# Crystals of two elements: Poisson's ratio, formation energy and elastic constant C12

For 7 crystals of two elements we ran MACE-MPA-0 calculations in MACE 0.3.16. The table shows the resulting Poisson's ratio, formation energy and elastic constant C12. The mean atomic mass in the table is not a calculated result. It follows directly from the formula.

```json
[
  {"crystal": "Cu2Pt3", "structure": "P-3m1", "mean atomic mass (u)": 142.47, "Poisson's ratio": 0.44, "formation energy (eV/atom)": 0.1231, "C12 (GPa)": 173.48},
  {"crystal": "Zn3Pt", "structure": "P-6m2", "mean atomic mass (u)": 97.81, "Poisson's ratio": 0.33, "formation energy (eV/atom)": -0.2124, "C12 (GPa)": 61.63},
  {"crystal": "Ge7Pb", "structure": "P3m1", "mean atomic mass (u)": 89.45, "Poisson's ratio": 0.29, "formation energy (eV/atom)": 0.1030, "C12 (GPa)": 42.41},
  {"crystal": "La4Sn3", "structure": "I-43d", "mean atomic mass (u)": 130.25, "Poisson's ratio": 0.24, "formation energy (eV/atom)": -0.7904, "C12 (GPa)": 15.04},
  {"crystal": "EuTe", "structure": "rock salt", "mean atomic mass (u)": 139.78, "Poisson's ratio": 0.24, "formation energy (eV/atom)": -1.7142, "C12 (GPa)": 10.67},
  {"crystal": "Mg2Si", "structure": "antifluorite", "mean atomic mass (u)": 25.56, "Poisson's ratio": 0.23, "formation energy (eV/atom)": -0.1117, "C12 (GPa)": 25.11},
  {"crystal": "LaSm", "structure": "R-3m", "mean atomic mass (u)": 144.63, "Poisson's ratio": 0.23, "formation energy (eV/atom)": 0.0046, "C12 (GPa)": 15.80}
]
```

Crystals with a higher elastic constant C12 tend to have a higher Poisson's ratio as well, though not in every case. An example that breaks the pattern: Mg2Si (elastic constant C12 25.11 GPa, Poisson's ratio 0.23) and La4Sn3 (elastic constant C12 15.04 GPa, Poisson's ratio 0.24). Although the elastic constant C12 of Mg2Si is higher, its Poisson's ratio is lower.